Runs in VASP with MS2 gave the maximum atomic spin moment and gap between filled and empty levels of the 8 point defects in crystals that contain magnesium listed in the table. Before these runs, the structures had been relaxed using PBE.

```
crystal      crystal structure                                                                 defect  max. spin moment of an atom (μB)  gap between filled and empty levels (eV)
MgHf2ZnO6                   R3                             Hf vacancy (site 1 of 2), cell of 39 atoms                              0.60                                      0.00
Mg2CoO4                 spinel                                    Mg-on-Co antisite, cell of 28 atoms                              3.15                                      0.00
MgCdTeS                   P3m1     Cu-doped, +1% biaxial strain in the (0001) plane, cell of 36 atoms                              0.28                                      0.00
MgSiO3                    Imm2                                                               16.7% Al                              0.10                                      0.00
MgTe                    Cmc2_1  Bi-doped, +1.5% biaxial strain in the (10-10) plane, cell of 32 atoms                              0.42                                      0.43
MgCO3                     R-3c                                                                12.5% B                              0.25                                      0.50
Li2MgPbP2O8                P-3                                                                12.5% N                              0.57                                      1.22
MgO2                      Pa-3                                                               12.5% Cl                              0.57                                      1.68
```

Comparing the gap between filled and empty levels with the maximum atomic spin moment gave no clear pattern for this set.